Computed density, formation energy and volume per atom of crystals that contain bismuth

The following 8 crystals that contain bismuth were calculated with PBEsol in VASP 6.6.1, and the table reports their density, formation energy and volume per atom.

| crystal | structure | density (g/cm³) | formation energy (eV/atom) | volume per atom (Å³) |
|---|---|---|---|---|
| Lu3CoPt2Bi3 | Imm2 | 13.00 | -0.8227 | 22.724 |
| Th2BiPTe2 | P-4m2 | 9.59 | -1.0121 | 27.687 |
| AlBiO3 | cubic perovskite | 8.91 | -2.1531 | 10.580 |
| MnBiO3 | P4mm | 8.70 | -1.4618 | 11.908 |
| BiSe3 | P4/mmm | 7.35 | 0.1691 | 25.186 |
| Y3BiSe4 | Pm-3m | 6.67 | -1.3518 | 24.644 |
| Ga4BiSb3 | P-43m | 6.04 | -0.0734 | 29.298 |
| CaZn2BiSb | Pmmm | 5.92 | -0.0291 | 28.122 |

The formation energy is highest for BiSe3 and lowest for AlBiO3, with values of 0.1691 eV/atom and -2.1531 eV/atom respectively. A larger volume per atom usually goes with a higher formation energy in this table. The trend does not hold for Ga4BiSb3 and BiSe3. Although the volume per atom of Ga4BiSb3 is larger (29.298 Å³ compared with 25.186 Å³), its formation energy of -0.0734 eV/atom is lower than the 0.1691 eV/atom of BiSe3. For Th2BiPTe2 the volume per atom is 27.687 Å³ and the formation energy -1.0121 eV/atom. For CaZn2BiSb the values are 28.122 Å³ and -0.0291 eV/atom, so only the formation energy differs appreciably.